For 16 crystals of space group P-3m1, the minimum direct gap and volume per atom were calculated with rev-vdW-DF2 using VASP. The results are tabulated below.

```
crystal      minimum direct gap (eV)  volume per atom (Å³)
MgB2H8                           4.7                   9.1
WMoSe4                           1.3                  20.5
Sc2GeSb2Se7                      0.5                  25.3
Ga2SeS                           1.1                  23.4
HC                               3.6                   6.4
In2GeBi2S7                       0.9                  23.6
Mg2Al2Se5                        1.1                  23.4
WMoO4                            1.2                  11.5
CdH2O2                           2.0                  10.0
Hf2PtSe2S4                       1.3                  21.7
BTe                              2.4                  21.0
WMoS4                            1.5                  17.9
PtSnS4                           1.3                  20.7
HfPtS4                           1.2                  20.4
In2Ge2S5                         0.8                  21.4
TiSn3Se4S4                       0.2                  23.7
```

Where the minimum direct gap was larger, the volume per atom was usually smaller. Against this, BTe had a larger minimum direct gap than WMoO4 (2.4 eV and 1.2 eV), while its volume per atom was larger (21.0 Å³ and 11.5 Å³).

The comparison of Ga2SeS with In2Ge2S5 also went against the tendency: with the larger minimum direct gap of the two (1.1 eV against 0.8 eV), Ga2SeS still had the larger volume per atom (23.4 Å³ against 21.4 Å³). The series WMoO4 11.5 Å³, WMoS4 17.9 Å³, WMoSe4 20.5 Å³ differed in one element only, taken down a group, and the volume per atom grew at each step.

These calculations did not show whether all of these crystals can be made, and some exist only on paper.